Listed below are the substitution energy, change in volume per atom and distance to the site's neighbours of 14 point defects in crystals that contain platinum. The numbers come from calculations with SevenNet-0 as the method and SevenNet as the code.

| crystal | crystal structure | defect | substitution energy (eV) | change in volume (%) | mean distance to neighbours (Å) |
|---|---|---|---|---|---|
| Al3NiPt | P3m1 | Ga-doped, cell of 30 atoms | 1.39 | 2.5 | 2.7903 |
| PtIrSi2 | P2_1/m | Sb-doped, cell of 32 atoms | 1.01 | 2.4 | 2.7494 |
| Al3Pt2 | P-3m1 | Cd-doped, cell of 30 atoms | 1.38 | 2.1 | 2.7732 |
| Ni3Pt | Cu3Au type | Au-doped, cell of 32 atoms | 0.56 | 1.9 | 2.6530 |
| MgIn3Pt2 | R3m | Au-doped, cell of 24 atoms | 0.55 | 1.1 | 2.8643 |
| Ga3Pt2 | P-3m1 | Au-doped, cell of 30 atoms | 1.00 | 1.1 | 2.8905 |
| PtSn | NiAs type | Au-doped, cell of 32 atoms | 0.87 | 0.7 | 2.8428 |
| VPt3 | I4/mmm | Au-doped, cell of 32 atoms | 0.87 | 0.6 | 2.8104 |
| NiPt3 | Cu3Au type | Ru-doped, cell of 32 atoms | 0.64 | 0.5 | 2.7780 |
| SrPt3P | P4/nmm | Pd-doped, cell of 30 atoms | -0.09 | 0.2 | 2.4303 |
| YPt3 | Cu3Au type | Ni-doped, cell of 32 atoms | 0.93 | -0.6 | 2.8825 |
| CoNiPt | P3m1 | Al-doped, cell of 27 atoms | -2.27 | -1.1 | 2.6321 |
| PtO | P4_2/mmc | Cu-doped, cell of 32 atoms | -1.15 | -1.1 | 2.0351 |
| PdPtSi | half-Heusler | Ni-doped, cell of 24 atoms | 0.37 | -1.1 | 2.3963 |

- No crystal here exceeds Ga-doped Al3NiPt in substitution energy, which reaches 1.39 eV, and none falls below Al-doped CoNiPt, which comes to -2.27 eV.
- In most pairs of crystals, the one with the higher substitution energy also has the larger change in volume per atom.
- The substitution energy of Ni-doped YPt3 is higher than that of Au-doped MgIn3Pt2, 0.93 eV compared with 0.55 eV, and still its change in volume per atom is smaller: -0.6 % for Ni-doped YPt3, 1.1 % for Au-doped MgIn3Pt2.

In these calculations the defects carry no charge. The energies assume that atoms are exchanged with the pure elements.